This table covers 15 crystals that contain sodium. The columns give formation energies, calculated with PBE in CP2K. The mean atomic mass comes from the formula, not from the calculations.

```json
[
  {"crystal": "NaLi2F3", "structure": "Immm", "formation energy (eV/atom)": -2.825, "mean atomic mass (u)": 16},
  {"crystal": "KNa3Ta2Nb2O12", "structure": "P-4m2", "formation energy (eV/atom)": -2.596, "mean atomic mass (u)": 42},
  {"crystal": "NaAsF4", "structure": "Cmmm", "formation energy (eV/atom)": -2.187, "mean atomic mass (u)": 29},
  {"crystal": "NaLiAlCoO4", "structure": "Cm", "formation energy (eV/atom)": -1.986, "mean atomic mass (u)": 22},
  {"crystal": "Na2CrInO4", "structure": "C2/m", "formation energy (eV/atom)": -1.741, "mean atomic mass (u)": 35},
  {"crystal": "Na3VH6O7", "structure": "R3", "formation energy (eV/atom)": -1.582, "mean atomic mass (u)": 14},
  {"crystal": "BaNaCuO2", "structure": "C2/c", "formation energy (eV/atom)": -1.517, "mean atomic mass (u)": 51},
  {"crystal": "NaLaPb2O6", "structure": "Amm2", "formation energy (eV/atom)": -1.419, "mean atomic mass (u)": 67},
  {"crystal": "NaLuPd6O8", "structure": "Pm-3", "formation energy (eV/atom)": -1.055, "mean atomic mass (u)": 60},
  {"crystal": "Na2HgO2", "structure": "I4/mmm", "formation energy (eV/atom)": -1.053, "mean atomic mass (u)": 56},
  {"crystal": "Na2Li2SeO", "structure": "R-3m", "formation energy (eV/atom)": -1.042, "mean atomic mass (u)": 26},
  {"crystal": "NaCuH2O2", "structure": "P-4m2", "formation energy (eV/atom)": -0.864, "mean atomic mass (u)": 20},
  {"crystal": "NaAg4Cl5", "structure": "C2/m", "formation energy (eV/atom)": -0.785, "mean atomic mass (u)": 63},
  {"crystal": "NaTiCuN2", "structure": "P-4m2", "formation energy (eV/atom)": -0.605, "mean atomic mass (u)": 32},
  {"crystal": "Na2PdO6", "structure": "R-3", "formation energy (eV/atom)": -0.560, "mean atomic mass (u)": 28}
]
```

No clear link between the mean atomic mass and the formation energy appears here. Na2PdO6 has the highest formation energy in the table, −0.560 eV/atom. The lowest formation energy belongs to NaLi2F3, with −2.825 eV/atom.

The calculations say nothing about whether each crystal can be made. Some of them exist only on paper.